# How molybdenum vacancies compare in maximum shift of a host atom, outward shift of the neighbours and density of states near the Fermi level

The maximum shift of a host atom, outward shift of the neighbours and density of states near the Fermi level of 14 molybdenum vacancies fill the table below. None of these numbers is measured. VASP computes them all with r2SCAN+D3(BJ).

| crystal | crystal structure | defect | max. shift of a host atom (Å) | mean outward shift of neighbours (Å) | DOS within 0.4 eV of the Fermi level (states/eV per atom) |
|---|---|---|---|---|---|
| Mo3SnS8 | P-6m2 | Mo vacancy (site 1 of 2), cell of 35 atoms | 0.331 | 0.057 | 0.10 |
| ZrWMo2S8 | Pmm2 | Mo vacancy (site 1 of 2), cell of 23 atoms | 0.695 | 0.124 | 0.17 |
| VMoS4 | P-6m2 | Mo vacancy, cell of 23 atoms | 0.048 | 0.012 | 0.39 |
| TiMoS4 | R3m | Mo vacancy, cell of 23 atoms | 0.636 | 0.095 | 0.42 |
| NbWMo2S8 | Pmm2 | Mo vacancy (site 1 of 2), cell of 23 atoms | 0.104 | 0.042 | 0.54 |
| Ta2Mo2Se7S | P3m1 | Mo vacancy (site 2 of 2), cell of 35 atoms | 0.094 | 0.057 | 0.58 |
| NbWMo2Se8 | Pmm2 | Mo vacancy (site 2 of 2), cell of 23 atoms | 0.055 | -0.003 | 0.59 |
| ReMo3S8 | Pmm2 | Mo vacancy (site 3 of 3), cell of 23 atoms | 0.067 | -0.002 | 0.59 |
| NbMo3Se8 | Pmm2 | Mo vacancy (site 3 of 3), cell of 23 atoms | 0.054 | 0.001 | 0.59 |
| TaMoSe2S2 | P-6m2 | Mo vacancy, cell of 23 atoms | 0.051 | -0.004 | 0.64 |
| TaMoS4 | P-6m2 | Mo vacancy, cell of 23 atoms | 0.077 | 0.059 | 0.65 |
| NbMoSe2S2 | P-6m2 | Mo vacancy, cell of 23 atoms | 0.050 | 0.004 | 0.67 |
| NbMoSe4 | P-6m2 | Mo vacancy, cell of 23 atoms | 0.063 | 0.026 | 0.70 |
| NbMoTeSe3 | P3m1 | Mo vacancy, cell of 23 atoms | 0.094 | 0.040 | 0.76 |

The maximum shift of a host atom ranges from 0.048 Å for the Mo vacancy in VMoS4 up to 0.695 Å for the Mo vacancy in ZrWMo2S8. Crystals with a larger maximum shift of a host atom mostly have a larger outward shift of the neighbours as well. The trend does not hold for the Mo vacancy in NbWMo2Se8 and the Mo vacancy in VMoS4. The maximum shift of a host atom of the Mo vacancy in NbWMo2Se8 (0.055 Å) exceeds that of the Mo vacancy in VMoS4 (0.048 Å), while the outward shift of the neighbours of the Mo vacancy in NbWMo2Se8 (-0.003 Å) is smaller than the 0.012 Å of the Mo vacancy in VMoS4. Another exception involves the Mo vacancy in NbWMo2S8 and the Mo vacancy in TaMoS4. The maximum shift of a host atom of the Mo vacancy in NbWMo2S8 is larger, at 0.104 Å compared with 0.077 Å, but its outward shift of the neighbours is smaller: 0.042 Å versus 0.059 Å.